# Band gaps for a set of crystals that contain magnesium

For 11 crystals that contain magnesium, the table gives band gaps. The values come from rev-vdW-DF2 calculations that I run in VASP 6.6.1. I relaxed the crystal structures beforehand with PBE, a different method from the one behind these values. I include the mean atomic mass for comparison, but it comes straight from the formula, not from the calculations.

| crystal | structure | band gap (eV) | mean atomic mass (u) |
|---|---|---|---|
| MgH2 | rutile | 3.813 | 9 |
| MgSiN2 | R-3m | 4.199 | 20 |
| Mg3ZnSi4N8 | R-3m | 2.564 | 23 |
| MgTiO3 | R-3 | 3.513 | 24 |
| MgZnSi2N4 | P2/m | 2.234 | 25 |
| MgZn3Si4N8 | R-3m | 2.170 | 28 |
| MgGeO3 | R-3 | 3.662 | 29 |
| Mg6AlSn | P-6m2 | 0.000 | 36 |
| CaMgCuS3 | P-62m | 0.000 | 37 |
| MgSnO3 | R-3 | 2.570 | 38 |
| MgCd2SnO4 | Pmm2 | 0.898 | 54 |

On the whole, the band gap falls as the mean atomic mass rises: where the mean atomic mass is higher, the band gap tends to be smaller. MgGeO3 and Mg3ZnSi4N8 go against this: MgGeO3 has the higher mean atomic mass (29 u against 23 u), yet its band gap is larger, 3.662 eV against 2.564 eV. I find the same kind of exception when I compare MgSnO3 with MgZn3Si4N8. With 38 u against 28 u, MgSnO3 has the higher mean atomic mass, and still its band gap is larger: 2.570 eV, where MgZn3Si4N8 gives 2.170 eV. The mean band gap is 1.156 eV among the crystals that contain tin (there are 3) and 2.769 eV among the others.